### Crystals with the wurtzite structure: band gaps

The band gaps of 6 crystals with the wurtzite structure were calculated with rev-vdW-DF2 in Quantum ESPRESSO, and the results are collected in the following table. The calculations were performed on structures relaxed beforehand with PBEsol. The mean atomic mass is not a result of the calculations but follows directly from the chemical formula.

| crystal | mean atomic mass (u) | band gap (eV) |
|---|---|---|
| MgO | 20.2 | 3.5 |
| MgS | 28.2 | 3.4 |
| ZnO | 40.7 | 0.8 |
| MgSe | 51.6 | 2.6 |
| ZnSe | 72.2 | 1.3 |
| CuI | 95.2 | 1.2 |

A higher mean atomic mass is, for most entries, accompanied by a smaller band gap. Compared with ZnO, ZnSe combines a higher mean atomic mass (72.2 u versus 40.7 u) with a larger band gap (1.3 eV versus 0.8 eV), contrary to the tendency stated above. Among the entries, 3 crystals contain magnesium. Their mean band gap is 3.2 eV, against 1.1 eV for the rest of the table.